### Crystals of space group P-4m2 that contain antimony: computed density and lattice parameter a

We look at 13 crystals of space group P-4m2 that contain antimony in this table. The density and lattice parameter a were calculated with SevenNet-l3i5, using SevenNet 0.13.0. The column for mean atomic mass needs no calculation. The formula gives it directly.

| crystal | mean atomic mass (u) | density (g/cm³) | a (Å) |
|---|---|---|---|
| GaTlSb2 | 129.4 | 6.24 | 4.5618 |
| AlTlSb2 | 118.7 | 5.75 | 4.5562 |
| In4Sb3As | 112.4 | 5.37 | 4.5963 |
| Ga4BiSb3 | 106.6 | 5.80 | 4.4077 |
| Zr2CuSb3 | 101.9 | 7.58 | 3.9242 |
| InAlSb2 | 96.3 | 4.82 | 4.5365 |
| Ga2SbAs | 84.0 | 5.25 | 4.2168 |
| TiAlSb2 | 79.6 | 4.27 | 4.3579 |
| AlGa3Sb2As2 | 78.7 | 4.88 | 4.2197 |
| Ga2SbP | 73.0 | 4.86 | 4.1304 |
| BiSbO4 | 65.8 | 8.45 | 3.6835 |
| Al2SbAs | 62.7 | 3.82 | 4.2372 |
| AlSbP2 | 52.7 | 3.48 | 3.9518 |

The largest lattice parameter a belongs to In4Sb3As (4.5963 Å). The smallest lattice parameter a belongs to BiSbO4 (3.6835 Å). Compare the lattice parameter a with the mean atomic mass. On the whole, a larger lattice parameter a comes with a higher mean atomic mass. Al2SbAs and Zr2CuSb3 break the pattern. Al2SbAs has the larger lattice parameter a, at 4.2372 Å against 3.9242 Å. Its mean atomic mass, 62.7 u, is lower than the 101.9 u of Zr2CuSb3.